Tabulated band gaps for crystals that contain sulfur

Here we turn to 8 crystals that contain sulfur. Their band gaps, as listed in the table, come from calculations with PBE+D2 performed in Quantum ESPRESSO. The crystal structures had been relaxed beforehand with rev-vdW-DF2. Only the mean atomic mass is independent of the calculations. It is obtained from the formula of each crystal.

```
crystal,mean atomic mass (u),band gap (eV)
NiSO (R3m),35.6,0.0
NiSBr (Pmmn),56.9,0.0
CdSnS2 (P4mm),73.8,0.0
CrSBr (Pmmn),54.7,0.3
MnPS3 (C2/m),36.4,0.3
Ge4TeSe2S (Cm),76.0,0.6
MoS2 (P6_3/mmc),53.4,0.9
CdSnP2S6 (R-3),48.5,1.4
```

Across these crystals, band gap and mean atomic mass appear to vary independently of one another.